## Maximum atomic spin moment and band gap across crystals of three elements

Below you'll find maximum atomic spin moment and band gap for 8 crystals of three elements. These are calculated values. I used the unnamed code with HSE03. All crystal structures come from an earlier relaxation with r2SCAN.

| crystal | structure | max. spin moment of an atom (μB) | band gap (eV) |
|---|---|---|---|
| FeHO2 | Pmn2_1 | 4.05 | 2.4 |
| HfFePd6 | P4/mmm | 3.90 | 0.0 |
| MnHO2 | Pmn2_1 | 3.35 | 1.9 |
| ZrCoF6 | Fm-3m | 2.68 | 0.0 |
| Ga2CoO4 | spinel | 2.52 | 3.1 |
| V2CoO4 | spinel | 2.52 | 0.0 |
| TiNiO3 | R-3 | 1.70 | 3.7 |
| LiCo2O4 | spinel | 0.31 | 0.0 |

Band gap and maximum atomic spin moment don't seem related here. Neither one tells you much about the other.